Crystals of space group C2/m that contain oxygen and their calculated volume per atom and minimum direct gap

The table lists the volume per atom and minimum direct gap of 14 crystals of space group C2/m that contain oxygen, as calculated with rev-vdW-DF2 in VASP 6.6.1. Mean atomic masses are obtained from the formulas alone and were not calculated.

| crystal | volume per atom (Å³) | mean atomic mass (u) | minimum direct gap (eV) |
|---|---|---|---|
| Lu2O3 | 13.0 | 79.59 | 3.726 |
| Al2O3 | 9.5 | 20.39 | 4.900 |
| SnPO3 | 16.6 | 39.54 | 2.049 |
| ZnGeO2 | 12.0 | 42.50 | 1.413 |
| Ge2OF2 | 16.2 | 39.85 | 3.416 |
| MgGeO2 | 12.2 | 32.23 | 2.653 |
| PbHClO | 17.6 | 64.91 | 2.846 |
| FePO3 | 11.3 | 26.96 | 0.340 |
| Pb2OF2 | 20.4 | 93.68 | 2.882 |
| SiGe3O8 | 9.1 | 31.16 | 2.099 |
| Sn2OF2 | 18.7 | 58.28 | 2.563 |
| CdPbO2 | 16.2 | 87.90 | 1.553 |
| GeSnO3 | 13.8 | 47.87 | 1.168 |
| Mg3GeO4 | 12.2 | 26.19 | 1.721 |

No systematic connection is found between the minimum direct gap and the volume per atom of the crystals listed. Among the crystals listed, Al2O3 has the largest minimum direct gap, at 4.900 eV, and FePO3 the smallest, at 0.340 eV. Along Ge2OF2 3.416 eV, Sn2OF2 2.563 eV, Pb2OF2 2.882 eV, where only one element changes down a group of the periodic table, the minimum direct gap neither rises nor falls consistently.